Results for crystals of the Cu3Au type: formation energy and lattice parameter a

I used SIESTA with WC to calculate the formation energy and lattice parameter a for 14 crystals of the Cu3Au type. The table gives the values I obtained.

| crystal | formation energy (eV/atom) | a (Å) |
|---|---|---|
| LaSn3 | -0.6413 | 4.760 |
| SrSn3 | -0.5075 | 4.829 |
| LaIn3 | -0.5036 | 4.722 |
| CaIn3 | -0.3820 | 4.657 |
| SrIn3 | -0.3764 | 4.789 |
| AlCu3 | -0.2062 | 3.631 |
| Ag3Sn | -0.0187 | 4.197 |
| CuAu3 | -0.0107 | 3.987 |
| Ni3Pd | 0.0430 | 3.590 |
| AuPt3 | 0.0632 | 3.973 |
| Li3Cu | 0.0835 | 3.884 |
| PdRh3 | 0.0995 | 3.817 |
| NiAu3 | 0.1516 | 3.962 |
| Ni3Ru | 0.1517 | 3.551 |

Of all the crystals in the table, Ni3Ru has the highest formation energy (0.1517 eV/atom) and LaSn3 the lowest (-0.6413 eV/atom). Crystals with a higher formation energy mostly have a smaller lattice parameter a, though this is a tendency and not a strict rule. I noticed at least one case that does not fit. With 0.0632 eV/atom, the formation energy of AuPt3 is higher than the -0.2062 eV/atom of AlCu3, but the lattice parameter a of AuPt3 is larger, at 3.973 Å against 3.631 Å. A further exception in my data is NiAu3 compared with Ni3Pd. Although the formation energy of NiAu3 is higher (0.1516 eV/atom, against 0.0430 eV/atom for Ni3Pd), its lattice parameter a is larger, at 3.962 Å compared with 3.590 Å.